For 18 crystals that contain titanium, the Fermi velocities were calculated with r2SCAN in VASP and are given in the table. Relaxation of the crystal structures had been carried out with PBEsol in advance. The mean atomic mass column follows directly from the formula, not from the calculations.

| crystal | mean Fermi velocity (×10⁵ m/s) | mean atomic mass (u) |
|---|---|---|
| TiNbC2 (P4/mmm) | 6.8 | 41 |
| Ti2CN (P4/mmm) | 6.4 | 30 |
| TiGa3 (I4/mmm) | 6.0 | 64 |
| TiMoN (P3m1) | 5.2 | 53 |
| TiVC2 (P4/mmm) | 4.7 | 31 |
| TiWSi2 (R-3m) | 4.6 | 72 |
| TiVSi2 (Immm) | 4.6 | 39 |
| Ti2SiC (P-6m2) | 4.5 | 34 |
| TiNbMo2 (Imm2) | 4.5 | 83 |
| Ti2FeRu (P4/mmm) | 4.5 | 63 |
| TiAlNiRu (P4mm) | 4.2 | 59 |
| Ti2SiGe (P2/m) | 3.7 | 49 |
| TiW (P2_1/m) | 3.6 | 116 |
| Ti2HC (R-3m) | 3.5 | 27 |
| Ti2CoCu (P4/mmm) | 3.3 | 55 |
| TiAl (I4_1/amd) | 3.2 | 37 |
| TiCrC2 (R-3m) | 3.2 | 31 |
| TiSe (NiAs type) | 2.8 | 63 |

The Fermi velocity ranges from 2.8 ×10⁵ m/s for TiSe to 6.8 ×10⁵ m/s for TiNbC2. For these crystals, the Fermi velocity shows no clear dependence on the mean atomic mass. The mean atomic mass of TiGa3 (64 u) is close to that of TiSe (63 u), while the Fermi velocity differs markedly: 6.0 ×10⁵ m/s against 2.8 ×10⁵ m/s.